The table lists Fermi velocity, electron mean free path at 300 K and mean nearest-neighbour distance for 10 crystals of two elements, calculated with r2SCAN in the unnamed code. Mean atomic masses are fixed by the formulas and need no calculation.

| crystal | structure | mean atomic mass (u) | mean Fermi velocity (×10⁵ m/s) | electron mean free path at 300 K (nm) | mean nearest-neighbour distance (Å) |
|---|---|---|---|---|---|
| Cu2Ru | Immm | 76.1 | 3.8 | 5.0 | 2.476 |
| NiIr | R-3m | 125.5 | 4.0 | 4.9 | 2.568 |
| LiPd | WC type | 56.7 | 8.1 | 41.0 | 2.611 |
| CuPt2 | I4/mmm | 151.2 | 3.7 | 7.7 | 2.643 |
| IrRu2 | CdI2 type | 131.5 | 6.2 | 5.6 | 2.654 |
| TaRe2 | CdI2 type | 184.5 | 6.4 | 4.7 | 2.717 |
| InP | rock salt | 72.9 | 7.0 | 2.5 | 2.747 |
| AlAg | NiAs type | 67.4 | 8.6 | 11.9 | 2.792 |
| AuPt3 | I4/mmm | 195.6 | 3.2 | 7.0 | 2.812 |
| Zr3Al | Cu3Au type | 75.2 | 3.3 | 4.3 | 3.094 |

The Fermi velocity does not follow the electron mean free path at 300 K in any clear way. Electron mean free path at 300 K ranges from 2.5 nm for InP to 41.0 nm for LiPd.